**Calculated minimum direct gap, electronic permittivity, density and static permittivity, crystals that contain calcium**

We calculate minimum direct gap, electronic permittivity, density and static permittivity for 6 crystals that contain calcium with PBE, running VASP, and list the results below.

```
crystal           minimum direct gap (eV)  electronic relative permittivity  density (g/cm³)  static relative permittivity
CaSnO2 (R3m)                         2.36                               6.2             4.52                         16.30
CaCdSn2O6 (R3)                       1.86                               4.4             5.86                         12.49
CaWO4 (I4_1/amd)                     4.40                               3.2             5.10                          8.90
SrCa2F6 (I4/mmm)                     7.03                               2.2             3.49                          8.45
CaMgF4 (Cmmm)                        6.67                               2.0             2.82                          6.48
CaPtF6 (R-3)                         2.51                               2.4             4.52                          4.87
```

We see a general tendency for a higher electronic permittivity to go with a higher density. Compare CaSnO2 with CaWO4: the electronic permittivity of CaSnO2 is higher (6.2 against 3.2), and still its density is lower, at 4.52 g/cm³ against 5.10 g/cm³. Averaged over the 3 crystals that contain oxygen, the density is 5.16 g/cm³, against 3.61 g/cm³ for the rest. The density spans from 2.82 g/cm³ for CaMgF4 to 5.86 g/cm³ for CaCdSn2O6.